# Point defects in crystals that contain sulfur compared by outward shift of the neighbours and maximum shift of a host atom

For this exercise we calculated the outward shift of the neighbours and maximum shift of a host atom of 11 point defects in crystals that contain sulfur with r2SCAN+D3(BJ), using the unnamed code, and collected the results in the table.

| crystal | crystal structure | defect | mean outward shift of neighbours (Å) | max. shift of a host atom (Å) |
|---|---|---|---|---|
| TiSnS4 | P-3m1 | Sn vacancy, cell of 23 atoms | -0.26 | 1.8 |
| RbInS2 | I4/mcm | S vacancy, cell of 31 atoms | -0.20 | 0.2 |
| Al4Se3S | P3m1 | S vacancy, cell of 31 atoms | -0.11 | 0.1 |
| W2Se3S | P3m1 | W vacancy (next to 6 Se), cell of 23 atoms | -0.01 | 0.1 |
| LuHS | P4/nmm | S vacancy, cell of 23 atoms | -0.01 | 0.1 |
| ZrMoS4 | P-6m2 | S vacancy (next to 3 Mo), cell of 53 atoms | 0.02 | 0.2 |
| Hf5Se9S | P3m1 | Se-on-S antisite, cell of 60 atoms | 0.04 | 0.0 |
| ZrHfSn4Se4S8 | Cm | Se vacancy (site 2 of 4), cell of 35 atoms | 0.06 | 0.1 |
| PtTeS | P-3m1 | S-on-Pt antisite (next to 6 S), cell of 24 atoms | 0.20 | 0.5 |
| Ti2SeS3 | P3m1 | S vacancy (site 3 of 3), cell of 23 atoms | 0.21 | 0.2 |
| Nb2SeS3 | P3m1 | S vacancy (site 4 of 6), cell of 35 atoms | 0.22 | 0.6 |

Knowing the outward shift of the neighbours of a crystal here tells us little about its maximum shift of a host atom. The outward shift of the neighbours ranges from -0.26 Å for the Sn vacancy in TiSnS4 to 0.22 Å for the S vacancy in Nb2SeS3.